For 10 crystals of three elements the calculated electronic permittivity and shear modulus are given below. The calculations used PBEsol and were run in the unnamed code.

```
crystal	structure	electronic relative permittivity	shear modulus (GPa)
Li6CdBr8	Fm-3m	3.728	16
ScAgSe2	I-42d	7.536	7
MgZnO2	P-4m2	3.843	42
Zn2SeS	R3m	6.745	32
Ge2SnC3	Imm2	8.695	124
Sr4Te3S	Pm-3m	5.910	24
ZnSiO3	Imm2	4.112	93
HfZnO3	R-3	4.774	40
ZrHfO4	I-4m2	4.332	42
Zn8Se3S5	P3m1	6.552	32
```

The highest shear modulus in the table belongs to Ge2SnC3 (124 GPa), the lowest to ScAgSe2 (7 GPa). Electronic permittivity and shear modulus do not appear to be connected in any clear way here.